Below are 14 crystals of 5 elements, each with its formation energy and onset of strong absorption as calculated with r2SCAN in VASP.

```
crystal        structure  formation energy (eV/atom)  onset of absorption above 10 per μm (eV)
CuAgHgSiSe4          I-4                     -0.3322                                       1.5
Mg4GaInAg2S8        Amm2                     -1.1301                                       3.5
Ag2HgSnSe2S2          Cm                     -0.2936                                       1.6
Cu2HgGeTeS3           Cm                     -0.2976                                       1.5
Na3Al2AgB2S8          C2                     -1.0033                                       4.2
Ag2HgSnSe2S2        Amm2                     -0.2919                                       1.6
Mg2Ag4GeSnSe8         C2                     -0.5692                                       1.9
Al3B3SbP2N3         P31m                     -0.6911                                       2.8
ZnGa2In2CuO8          Pm                     -1.7343                                       3.3
AlGa3Te2Se2S2         P1                     -0.7387                                       2.9
Ag2HgSnSe2S2          C2                     -0.2926                                       1.6
MgCuAgSiSe4          I-4                     -0.6192                                       2.4
MgZnGa2In2O8          Pm                     -2.0977                                       4.0
Ca2Ag3AuSi2S8         P2                     -0.9407                                       3.0
```

Where the onset of strong absorption is higher, the formation energy is mostly lower. Counter to this tendency, the formation energy of Ag2HgSnSe2S2 (Amm2) (-0.2919 eV/atom) is higher than that of CuAgHgSiSe4 (-0.3322 eV/atom), even though the onset of strong absorption of Ag2HgSnSe2S2 (Amm2) is higher (1.6 eV vs 1.5 eV). Averaged over the 5 crystals that contain mercury, the onset of strong absorption is 1.6 eV, compared with 3.1 eV for the rest. Whether each of these crystals can actually be made lies outside what such calculations show, and some exist only on paper.